# Calculated density of states near the Fermi level, density and density of states at the Fermi level of crystals that contain arsenic

This table contains 8 crystals that contain arsenic and their density of states near the Fermi level, density and density of states at the Fermi level, each calculated with PBE in VASP 6.6.1.

| crystal | structure | DOS within 0.2 eV of the Fermi level (states/eV per atom) | density (g/cm³) | DOS at the Fermi level (states/eV per atom) |
|---|---|---|---|---|
| ScAs | rock salt | 0.135 | 4.816 | 0.13 |
| AlGaAsN | Pmm2 | 0.163 | 4.646 | 0.18 |
| AlNi2As | Pmn2_1 | 0.316 | 6.717 | 0.35 |
| GaAs | NiAs type | 0.447 | 6.056 | 0.43 |
| BaPd2As2 | I4/mmm | 0.463 | 7.575 | 0.43 |
| InBSbAs | Pmm2 | 0.486 | 5.651 | 0.52 |
| BaCo2As2 | I4/mmm | 0.716 | 6.716 | 0.69 |
| BaNi2As2 | I4/mmm | 0.777 | 6.552 | 0.77 |

Of the crystals listed, BaNi2As2 has the highest density of states at the Fermi level (0.77 states/eV per atom) and ScAs the lowest density of states at the Fermi level (0.13 states/eV per atom). Where the density of states near the Fermi level is higher, the density of states at the Fermi level is usually higher as well.